Crystals of three elements: calculated effective hole mass, band gap and mean nearest-neighbour distance

The effective hole mass, band gap and mean nearest-neighbour distance given below for 8 crystals of three elements were obtained from HSE06 calculations performed with the unnamed plane-wave code.

| crystal | structure | hole mass (mₑ) | band gap (eV) | mean nearest-neighbour distance (Å) |
|---|---|---|---|---|
| ZnHg3Se4 | Cm | 0.10 | 0.34 | 2.574 |
| Ga6As5N | P31m | 0.17 | 0.48 | 2.244 |
| GaWS4 | C2/m | 0.35 | 0.50 | 2.327 |
| CdSiP2 | I-42d | 0.30 | 2.01 | 2.333 |
| SiPb2O4 | I4/mmm | 0.74 | 2.11 | 2.018 |
| ZrCdN2 | P3m1 | 0.45 | 2.41 | 2.187 |
| Mg3CdSe4 | P-43m | 0.47 | 2.97 | 2.589 |
| MgZrN2 | P3m1 | 0.55 | 3.33 | 2.082 |

The band gap and the effective hole mass are positively correlated in this set, in that a larger band gap usually goes together with a larger effective hole mass. Mg3CdSe4 and SiPb2O4 depart from this trend: Mg3CdSe4 has the larger band gap (2.97 eV against 2.11 eV), yet its effective hole mass is smaller (0.47 mₑ against 0.74 mₑ). The 3 crystals that contain cadmium have a mean band gap of 2.46 eV, compared with 1.35 eV for the remainder.